Calculated density of states near the Fermi level and Fermi velocity for crystals of three elements

The table below covers 14 crystals of three elements. Its columns give the density of states near the Fermi level and Fermi velocity. None of these values was measured. They come from optB88-vdW calculations in CP2K 2026.2. The structures used here come from an earlier relaxation with PBE. Mean atomic mass comes straight from the chemical formula, not from the calculations.

```
crystal            DOS within 0.2 eV of the Fermi level (states/eV per atom)  mean Fermi velocity (×10⁵ m/s)  mean atomic mass (u)
HfVN2 (P-6m2)                                                           0.46                             3.1                 64.36
NbSiC2 (R3m)                                                            0.48                             3.3                 36.25
In2AsN (R3m)                                                            0.20                             3.6                 79.64
Ti2CN (P-3m1)                                                           0.42                             3.8                 30.44
HfAlC2 (R-3m)                                                           0.54                             4.5                 57.37
Si2GeC (P3m1)                                                           0.23                             4.8                 35.20
WMoC (R3m)                                                              0.51                             5.6                 97.27
WMoN2 (Imm2)                                                            0.54                             5.7                 76.95
Ti2CN (P4/mmm)                                                          0.33                             5.8                 30.44
TaMoN2 (P-3m1)                                                          0.41                             5.9                 76.23
ZnNiCu2 (P4/mmm)                                                        0.28                             6.4                 62.79
TiTaC2 (P4/mmm)                                                         0.30                             6.7                 63.21
LiGa2Ru (Heusler)                                                       0.44                             7.0                 61.86
Ga2SbP (R-3m)                                                           0.45                             9.0                 73.05
```

Ga2SbP has the highest Fermi velocity in the table, at 9.0 ×10⁵ m/s. HfVN2 has the lowest Fermi velocity, at 3.1 ×10⁵ m/s. The Fermi velocity and the density of states near the Fermi level do not follow each other in any clear way in this set.